Calculations with PBE+D3(BJ) in GPAW 26.7.0 were made for 10 point defects in crystals that contain tellurium, and the change in volume per atom and distance to the site's neighbours obtained from them are listed below.

| crystal | crystal structure | defect | change in volume (%) | mean distance to neighbours (Å) |
|---|---|---|---|---|
| Al4TeSe2S | P3m1 | I-doped, cell of 32 atoms | 1.3 | 2.8527 |
| In2Te3 | R-3m | Bi-doped, cell of 35 atoms | 0.0 | 3.1341 |
| Mo2TeSe2S | P3m1 | Sb-doped, +1.6% biaxial strain in the (0001) plane, cell of 24 atoms | −0.3 | 2.7780 |
| Mo2TeSeS2 | P3m1 | Sb-doped, cell of 24 atoms | −0.7 | 2.7894 |
| Hf4TeSe6S | Pm | Cl-doped, cell of 24 atoms | −0.8 | 2.6713 |
| Ga3InTe4 | P3m1 | Cd-doped, cell of 32 atoms | −1.0 | 2.7407 |
| GaInTe2 | P-6m2 | Cd-doped, cell of 32 atoms | −1.4 | 2.7845 |
| HfTe2 | CdI2 type | V-doped, cell of 27 atoms | −1.6 | 2.7803 |
| WMoTe2Se2 | P3m1 | As-doped, cell of 24 atoms | −1.9 | 2.5758 |
| ZrHfTe2Se2 | P3m1 | Ta-doped, cell of 24 atoms | −2.0 | 2.7186 |

Of all the crystals listed, I-doped Al4TeSe2S had the largest change in volume per atom and Ta-doped ZrHfTe2Se2 the smallest. As a tendency, the change in volume per atom increased along with the distance to the site's neighbours across the table. One exception was V-doped HfTe2: its distance to the site's neighbours was larger than that of Cl-doped Hf4TeSe6S (2.7803 Å against 2.6713 Å), yet its change in volume per atom, −1.6 %, was smaller than the −0.8 % of Cl-doped Hf4TeSe6S. Splitting the table into the 4 crystals that contain sulfur and the rest gave mean values of the change in volume per atom of −0.1 % and −1.3 %, respectively.